The following table collects the calculated density and electronic permittivity of 6 crystals of three elements. The calculations were carried out in the unnamed code at the r2SCAN level.

```
crystal	structure	density (g/cm³)	electronic relative permittivity
Ca3PbF8	Pm-3m	4.61	2.453
K2Na3I5	I4/mmm	3.38	2.954
HfTiO4	Pmc2_1	4.36	3.438
Ba2Cu2O3	C2/m	5.05	4.208
YVO4	I4_1/a	4.78	4.598
ZnGeN2	P2_1/c	5.77	5.364
```

With respect to the density, the extremes are ZnGeN2 at 5.77 g/cm³ and K2Na3I5 at 3.38 g/cm³. A higher density goes, as a rule, with a higher electronic permittivity. An exception is Ca3PbF8 compared with K2Na3I5. Although Ca3PbF8 has the higher density, 4.61 g/cm³ against 3.38 g/cm³, its electronic permittivity of 2.453 is lower than the 2.954 of K2Na3I5.